Crystals of four elements: calculated density, minimum optical phonon frequency and Debye temperature

For 15 crystals of four elements, the density, minimum optical phonon frequency and Debye temperature given below were obtained from r2SCAN calculations performed in GPAW. Unlike the other quantities, the mean atomic mass is obtained from the formula rather than from the calculations.

<table>
<tr><th>crystal</th><th>structure</th><th>density (g/cm³)</th><th>min. optical phonon at Γ (cm⁻¹)</th><th>elastic Debye temperature (K)</th><th>mean atomic mass (u)</th></tr>
<tr><td>Hg3TeSeS</td><td>P3m1</td><td>7.6</td><td>14.01</td><td>138.1</td><td>140</td></tr>
<tr><td>GaCuHg2Te4</td><td>I-4</td><td>7.0</td><td>28.00</td><td>176.9</td><td>131</td></tr>
<tr><td>GaAgHg2Te4</td><td>I-4</td><td>6.9</td><td>22.23</td><td>156.5</td><td>136</td></tr>
<tr><td>ZnCdHgSe3</td><td>P3m1</td><td>6.3</td><td>23.23</td><td>185.4</td><td>103</td></tr>
<tr><td>Zn2Hg2SeS3</td><td>P3m1</td><td>6.3</td><td>22.98</td><td>215.9</td><td>88</td></tr>
<tr><td>Cd2HgTe2S</td><td>P3m1</td><td>6.2</td><td>20.81</td><td>160.9</td><td>119</td></tr>
<tr><td>ZnSiBiSb</td><td>I2_12_12_1</td><td>6.1</td><td>45.89</td><td>239.2</td><td>106</td></tr>
<tr><td>Zn3HgSe2S2</td><td>P3m1</td><td>5.7</td><td>28.22</td><td>251.4</td><td>77</td></tr>
<tr><td>ZnCdTeSe</td><td>Pmm2</td><td>5.6</td><td>49.15</td><td>205.6</td><td>96</td></tr>
<tr><td>SrGaGeH</td><td>P3m1</td><td>5.0</td><td>115.53</td><td>360.2</td><td>58</td></tr>
<tr><td>CdAg2SiS4</td><td>I-42m</td><td>4.5</td><td>35.62</td><td>230.1</td><td>61</td></tr>
<tr><td>Li2Ga2TeSe3</td><td>C2</td><td>4.3</td><td>66.85</td><td>232.4</td><td>65</td></tr>
<tr><td>Al3Ga3As5P</td><td>P3m1</td><td>4.3</td><td>42.12</td><td>388.6</td><td>58</td></tr>
<tr><td>SrScGeH</td><td>P-6m2</td><td>4.1</td><td>94.63</td><td>331.9</td><td>52</td></tr>
<tr><td>CsKMgSe2</td><td>P-4m2</td><td>3.4</td><td>51.84</td><td>163.5</td><td>71</td></tr>
</table>

Among the entries, the highest Debye temperature belongs to Al3Ga3As5P, at 388.6 K, and the lowest to Hg3TeSeS, at 138.1 K. A higher mean atomic mass generally goes with a lower Debye temperature in this set. ZnSiBiSb and CsKMgSe2 depart from this tendency. ZnSiBiSb has the higher mean atomic mass (106 u against 71 u), yet its Debye temperature (239.2 K) is higher than that of CsKMgSe2 (163.5 K). The 7 crystals that contain mercury have a mean Debye temperature of 183.6 K, the others one of 268.9 K.